Calculated interlayer binding energy, mean nearest-neighbour distance, layer spacing and band gap for sheets that contain sulfur

The table gives calculated interlayer binding energy, mean nearest-neighbour distance, layer spacing and band gap for 11 sheets that contain sulfur. The calculations were done in GPAW at the PBE+D3(BJ) level.

| crystal | form | binding energy of the two layers (J/m²) | mean nearest-neighbour distance (Å) | layer spacing (Å) | band gap (eV) |
|---|---|---|---|---|---|
| Bi2Se2S | parallel, Se over Se | 0.2239 | 2.8727 | 10.3764 | 0.7 |
| In2SeS | turned 180°, Se over S | 0.1853 | 2.5928 | 8.9493 | 1.3 |
| SnS2 | parallel, S over a deeper S | 0.3054 | 2.5802 | 5.8264 | 1.5 |
| TaTeS | parallel, S over S | 0.6492 | 2.5768 | 6.2470 | 0.0 |
| WSeS | parallel, S over W | 0.5528 | 2.4536 | 6.2119 | 1.1 |
| TiSeS | turned 180°, Se over S | 0.3530 | 2.4531 | 6.3310 | 0.0 |
| MoS2 | turned 180°, S over Mo | 0.5024 | 2.4010 | 6.0601 | 1.2 |
| PtS2 | turned 180°, S over a deeper S | 0.4651 | 2.3917 | 5.1469 | 1.0 |
| GaS | parallel, S over S | 0.1867 | 2.3563 | 8.3553 | 2.2 |
| VS2 | parallel, S over a deeper S | 0.5892 | 2.3377 | 5.6344 | 0.0 |
| Al2CuS4 | parallel, S over a deeper S | 0.7765 | 2.2624 | 11.8177 | 0.0 |

Most of the time, the crystals whose interlayer binding energy is higher are the ones whose band gap is smaller. WSeS and TiSeS depart from this pattern. The interlayer binding energy is higher for WSeS (0.5528 J/m²) than for TiSeS (0.3530 J/m²), yet the band gap of WSeS, at 1.1 eV, is larger than the 0.0 eV found for TiSeS.

MoS2 and Bi2Se2S also break the pattern: MoS2 has the higher interlayer binding energy (0.5024 J/m² against 0.2239 J/m²), yet its band gap of 1.2 eV is larger than the 0.7 eV of Bi2Se2S. Although In2SeS and GaS are very close in interlayer binding energy, at 0.1853 J/m² and 0.1867 J/m², their band gaps of 1.3 eV and 2.2 eV are far apart.